I calculated the effective electron mass and band gap of 9 crystals of four elements with r2SCAN in the unnamed plane-wave code. The results are in the table. Structure relaxation was done earlier, with PBE. Unlike the other columns, the mean atomic mass follows directly from the formula.

```
crystal       structure  electron mass (mₑ)  mean atomic mass (u)  band gap (eV)
Lu2TaPO8             Cm                1.32                 57.49           3.34
Ga2SiGeO7            Cm                0.33                 32.01           3.15
Zr2HfSiO8          Cmmm                0.83                 43.08           3.02
Sc3AlGa2N6           Cm                0.33                 32.11           2.86
RbLuSO              R3m                0.40                 77.12           2.57
ScInCdO4            R3m                0.27                 48.03           1.63
Ga2In3As2P3          Cm                0.05                 72.67           0.60
Sc2Ge3Te3Se3       C2/m                0.64                 84.32           0.46
V2MnCoSb2           R3m                0.57                 76.55           0.36
```

Crystals with a larger band gap mostly have a lower mean atomic mass, though not without exceptions. Lu2TaPO8 and Sc3AlGa2N6 go against this. The band gap of Lu2TaPO8 is larger (3.34 eV against 2.86 eV), but its mean atomic mass is higher (57.49 u against 32.11 u). Likewise, the band gap of RbLuSO is larger than that of Ga2In3As2P3 (2.57 eV and 0.60 eV), yet its mean atomic mass is higher, with 77.12 u for RbLuSO and 72.67 u for Ga2In3As2P3. The band gap ranges from 0.36 eV for V2MnCoSb2 to 3.34 eV for Lu2TaPO8. The mean band gap is 2.74 eV for the 5 crystals that contain oxygen and 1.07 eV for the remainder.